Below are the elastic constant C12, longitudinal speed of sound and lattice parameter c of 9 crystals of space group R-3c. We calculated them with r2SCAN, using the unnamed plane-wave code.

| crystal | C12 (GPa) | longitudinal speed of sound (km/s) | c (Å) |
|---|---|---|---|
| AlBO3 | 149.86 | 10.940 | 13.7513 |
| Ga2O3 | 186.57 | 7.603 | 13.4416 |
| AlInO3 | 245.23 | 7.003 | 12.8382 |
| Y2O3 | 135.00 | 6.786 | 15.0740 |
| In2O3 | 157.56 | 6.088 | 14.5620 |
| Ga2S3 | 86.91 | 5.727 | 16.6691 |
| CdCO3 | 100.32 | 5.574 | 16.2923 |
| In2S3 | 74.10 | 4.970 | 17.7309 |
| Ni2CuSn3 | 98.33 | 4.593 | 15.1073 |

The highest longitudinal speed of sound belongs to AlBO3, with 10.940 km/s. The lowest longitudinal speed of sound belongs to Ni2CuSn3, with 4.593 km/s. Here longitudinal speed of sound and lattice parameter c mostly move in opposite directions. A higher longitudinal speed of sound usually comes with a smaller lattice parameter c. AlBO3 is an exception. Its longitudinal speed of sound is higher than that of AlInO3 (10.940 km/s against 7.003 km/s). Yet its lattice parameter c is larger: 13.7513 Å against 12.8382 Å.